**Longitudinal speed of sound, elastic constant C33 and elastic constant C44 of crystals of four elements**

I calculated the longitudinal speed of sound, elastic constant C33 and elastic constant C44 of 7 crystals of four elements with PET-OMAD-S, running UPET 0.3.1, and set out the values in the table below.

```
crystal     structure  longitudinal speed of sound (km/s)  C33 (GPa)  C44 (GPa)
Cd6Te3Se2S       P3m1                               3.366       75.3      12.22
CaMg2SbAs       P-3m1                               4.761       71.4      35.20
HfVMoC2           R3m                               6.045      389.9      75.96
ZrTaWC3          P3m1                               6.477      451.3     210.60
Al2GaInN4       P-42m                               7.495      233.7     119.24
Al3Ga3WO12         R3                               7.516      324.8     125.44
ScAl2InN4         R3m                               8.454      480.5     109.61
```

The longitudinal speed of sound ranges from 3.366 km/s for Cd6Te3Se2S to 8.454 km/s for ScAl2InN4. On the whole, crystals with a higher longitudinal speed of sound also have a higher elastic constant C33, although the rule is not without exceptions.

I note an exception in Al2GaInN4 and HfVMoC2. Although Al2GaInN4 has a higher longitudinal speed of sound (7.495 km/s) than HfVMoC2 (6.045 km/s), its elastic constant C33 of 233.7 GPa is lower than the 389.9 GPa found for HfVMoC2. The mean longitudinal speed of sound is 7.822 km/s for the 3 crystals that contain aluminium and 5.162 km/s for all the others.